## Minimum direct gaps of crystals that contain silicon

The table lists minimum direct gaps for 10 crystals that contain silicon, calculated at the LDA (VWN) level with FLEUR. All crystal structures had been relaxed with PBEsol prior to these calculations. The mean atomic mass requires no calculation beyond the formula.

| crystal | structure | mean atomic mass (u) | minimum direct gap (eV) |
|---|---|---|---|
| ZnSiN2 | P3m1 | 30.37 | 0.85 |
| Si2Ge | P3m1 | 42.93 | 1.11 |
| Si2GeSnO8 | Cmm2 | 31.29 | 2.39 |
| Si2GeSnO8 | Immm | 31.29 | 2.43 |
| Si2GeN4 | R3m | 26.40 | 2.50 |
| TiSiO4 | P2/c | 23.32 | 2.71 |
| SiGeO4 | Cmmm | 27.45 | 3.03 |
| SiC | R3m | 20.05 | 3.20 |
| Si5GeN8 | F-43m | 23.22 | 3.46 |
| Mg4SiGeO8 | F-43m | 23.28 | 3.88 |

- Mg4SiGeO8 has the largest minimum direct gap (3.88 eV), ZnSiN2 the smallest (0.85 eV).
- Mean atomic mass and minimum direct gap tend to move in opposite directions across the table.
- An exception is Mg4SiGeO8: its mean atomic mass is higher than that of SiC (23.28 u against 20.05 u), yet its minimum direct gap is larger (3.88 eV against 3.20 eV).